Crystals that contain palladium: formation energy, volume per atom, density and net spin moment per atom

This screening covers 15 crystals that contain palladium. For each crystal, the formation energy, volume per atom, density and net spin moment per atom were computed at the PBEsol level using Quantum ESPRESSO 7.5.

```
crystal	formation energy (eV/atom)	volume per atom (Å³)	density (g/cm³)	net moment per atom (μB)
Mn2FePd (P4/mmm)	0.079	12.51	9.0	2.0
LaNi4Pd (Cmmm)	-0.330	14.53	9.1	0.2
Mn2NiPd3Ge3 (Amm2)	-0.299	13.95	9.3	0.8
MnFeNi5Pd (Pmm2)	-0.083	11.34	9.3	1.2
Fe2Pd (Immm)	0.045	12.72	9.5	2.0
MnInAgPd (F-43m)	-0.127	16.33	9.8	1.0
FeCoCuPd (Pmmm)	0.051	12.08	9.8	1.2
CoNi2Pd (P3m1)	0.092	11.69	10.0	0.9
Co2PdGe (Heusler)	-0.034	12.24	10.1	0.6
Co3Pd (Imm2)	0.081	11.63	10.1	1.4
MnCoNi3Pd3 (P-4m2)	-0.006	12.42	10.2	1.1
Ni2Pd (Immm)	0.044	11.93	10.4	0.6
FePd3 (Cu3Au type)	-0.098	14.05	11.1	1.1
MnFePd9Pt (P3m1)	-0.110	14.38	12.2	0.8
Ni3Pd2Pt3 (P4mm)	-0.002	13.29	15.2	0.5
```

- The volume per atom generally decreases with increasing formation energy. This holds for most, though not necessarily all, of the crystals.
- An example against the trend is Mn2FePd. Its formation energy of 0.079 eV/atom exceeds the -0.083 eV/atom of MnFeNi5Pd. Its volume per atom of 12.51 Å³ is nonetheless larger than that of MnFeNi5Pd, which is 11.34 Å³.
- Of all crystals listed, MnInAgPd has the largest volume per atom (16.33 Å³). MnFeNi5Pd has the smallest volume per atom (11.34 Å³).